## Point defects in crystals that contain molybdenum: maximum shift of a host atom, outward shift of the neighbours and defect formation energy

Below are 13 point defects in crystals that contain molybdenum with their maximum shift of a host atom, outward shift of the neighbours and defect formation energy. I computed every value in UPET at the PET-OMAD-S level.

```
crystal   crystal structure                                                       defect  max. shift of a host atom (Å)  mean outward shift of neighbours (Å)  defect formation energy (eV)
TiMoC                  P3m1                                 Mo vacancy, cell of 26 atoms                            0.1                                  0.05                          4.30
ZrMo2           cubic Laves                          Mo-on-Zr antisite, cell of 24 atoms                            0.0                                 −0.03                          1.16
W4Mo3                I4/mmm                   W vacancy (next to 8 Mo), cell of 34 atoms                            0.0                                 −0.03                          3.20
TiMo8                I4/mmm  Ti-on-Mo antisite (next to 6 Mo and 2 Ti), cell of 27 atoms                            0.0                                  0.02                         −0.35
MoN                P6_3/mmc                   Mo vacancy (site 1 of 2), cell of 31 atoms                            0.2                                  0.03                         −0.51
WMoC2                  Pmm2                                  W vacancy, cell of 31 atoms                            0.1                                  0.08                          5.22
W3Mo                   Cmmm                                 Mo vacancy, cell of 35 atoms                            0.0                                 −0.02                          3.36
TaMoC2                P-6m2                                 Mo vacancy, cell of 35 atoms                            0.2                                  0.15                          6.38
WMoN2                  P3m1                   Mo vacancy (site 2 of 2), cell of 31 atoms                            0.1                                  0.00                         −0.20
W2Mo                  P-3m1                                  W vacancy, cell of 26 atoms                            0.0                                 −0.02                          3.36
TaWMo2N4               P3m1                           Mo-on-W antisite, cell of 32 atoms                            0.1                                  0.01                         −0.62
TaV4Mo                F-43m                           V-on-Ta antisite, cell of 24 atoms                            0.0                                 −0.02                          0.73
W4MoN5                P-6m2                    W vacancy (site 1 of 2), cell of 39 atoms                            0.2                                  0.02                         −2.35
```

I split the table into the 3 crystals that contain carbon and the others. The mean outward shift of the neighbours is 0.09 Å for the first group and 0.00 Å for the second. Crystals with a larger maximum shift of a host atom mostly have a larger outward shift of the neighbours as well. Against this tendency, the outward shift of the neighbours of the W vacancy in W4MoN5 (0.02 Å) is smaller than that of the W vacancy in WMoC2 (0.08 Å), although the W vacancy in W4MoN5 has a larger maximum shift of a host atom (0.2 Å against 0.1 Å). I treat every defect as neutral, and the energies are given for exchange of atoms with the pure elements.